Calculated longitudinal speed of sound, minimum optical phonon frequency and shear modulus for crystals that contain niobium

The table lists the longitudinal speed of sound, minimum optical phonon frequency and shear modulus of 12 crystals that contain niobium, calculated with PBEsol in the unnamed plane-wave code.

```
crystal   structure  longitudinal speed of sound (km/s)  min. optical phonon at Γ (cm⁻¹)  shear modulus (GPa)
Nb2Se5         Pmmn                                 2.7                             15.1                  5.6
MgNb2S4        Pnnm                                 6.1                             58.1                 59.1
NaNbO3          R3c                                 6.4                             84.6                 52.5
Nb3Co2Cu     P4/mmm                                 5.5                             91.7                 54.8
TaNbAg2      P4/mmm                                 4.3                             93.9                 40.0
LaNbO4         C2/c                                 5.7                            111.3                 53.5
Nb2Al3Ni   P6_3/mmc                                 7.2                            134.0                113.3
TiNb2CN2     I4/mmm                                 8.4                            135.5                165.6
TiNbWSi6         P2                                 7.7                            138.5                152.0
HfNbSi2        R-3m                                 5.3                            139.9                 57.5
NbWSi4       P4/mmm                                 7.5                            165.3                169.7
HfNbCN       P4/mmm                                 7.1                            174.5                191.3
```

- Sorted by shear modulus, the crystals fall roughly into the same order by minimum optical phonon frequency. A higher shear modulus usually comes with a higher minimum optical phonon frequency.
- Compare MgNb2S4 (shear modulus 59.1 GPa, minimum optical phonon frequency 58.1 cm⁻¹) with TaNbAg2 (shear modulus 40.0 GPa, minimum optical phonon frequency 93.9 cm⁻¹). The shear modulus is higher for MgNb2S4, but the minimum optical phonon frequency is lower, contrary to the tendency.
- Of the crystals listed, HfNbCN has the highest minimum optical phonon frequency, 174.5 cm⁻¹, and Nb2Se5 has the lowest, 15.1 cm⁻¹.